### Computed volume per atom and density of elemental crystals

For 13 elemental crystals, the volume per atom and density given below were computed with VASP at the BLYP level.

```
crystal  structure  volume per atom (Å³)  density (g/cm³)
K              fcc                 76.26              0.9
Ba             fcc                 67.92              3.4
Sr           Pm-3n                 57.14              2.5
Sb         diamond                 45.89              4.4
In         diamond                 42.55              4.5
La           Pm-3n                 39.90              5.8
Bi             fcc                 34.68             10.0
Li           Pm-3n                 19.89              0.6
Pt           Pm-3n                 17.37             18.6
Ru           Pm-3n                 14.95             11.2
Ru             hcp                 14.45             11.6
V              hcp                 14.31              5.9
Cr             fcc                 12.27              7.0
```

The density ranges from 0.6 g/cm³ for Li to 18.6 g/cm³ for Pt. In general, the density is lower where the volume per atom is larger, although the relation is not strict.

This tendency is not without exceptions. Although Sb has the larger volume per atom (45.89 Å³ against 19.89 Å³ for Li), its density of 4.4 g/cm³ is higher than that of Li, 0.6 g/cm³. Density depends on both mean atomic mass and volume per atom. In the case of Sb and Li, the larger volume per atom of Sb is more than offset by its mean atomic mass of 121.76 u, compared with 6.94 u for Li, so that Sb is the denser of the two.